**Calculated maximum shift of a host atom and defect formation energy of point defects in crystals that contain cobalt**

This table holds calculated maximum shift of a host atom and defect formation energy for 10 point defects in crystals that contain cobalt. The method is PET-OMat-S, the program UPET.

| crystal | crystal structure | defect | max. shift of a host atom (Å) | defect formation energy (eV) |
|---|---|---|---|---|
| Al3CoPtRh | P4mm | Pt-on-Co antisite, cell of 24 atoms | 0.07 | -0.6 |
| Al2Co | CdI2 type | Co-on-Al antisite, cell of 27 atoms | 0.12 | -0.2 |
| FeCo2WSb2 | Pmma | Co vacancy (next to 2 Fe, 5 Sb and 4 W), cell of 23 atoms | 0.20 | -0.1 |
| ScCo2 | cubic Laves | H interstitial, cell of 25 atoms | 0.09 | 0.1 |
| CoAuSi2 | Pmn2_1 | Si-on-Au antisite, cell of 32 atoms | 0.50 | 0.4 |
| MnFe2Co6Si3 | I4/mmm | Co vacancy (next to 4 Fe and 4 Si), cell of 23 atoms | 0.15 | 1.0 |
| CoSi | P2_13 | H interstitial, cell of 33 atoms | 0.09 | 1.0 |
| TiCoSi2Ge2 | R3m | Si vacancy (10-fold site), cell of 23 atoms | 0.49 | 1.7 |
| MnCo4Ni3 | P-4m2 | Ni vacancy (next to 8 Co, 2 Mn and 2 Ni), cell of 31 atoms | 0.06 | 1.9 |
| Co4NiSi10 | C2/m | Si vacancy (site 5 of 5), cell of 29 atoms | 0.21 | 2.0 |

The defect formation energy is highest for the Si vacancy in Co4NiSi10 and lowest for the Pt-on-Co antisite in Al3CoPtRh, at 2.0 eV and -0.6 eV. Here the defect formation energy says little about the maximum shift of a host atom. The mean defect formation energy is 1.2 eV among the 5 crystals that contain silicon and 0.2 eV among the rest. The energies given are for neutral defects whose atoms come from or go to the pure elements.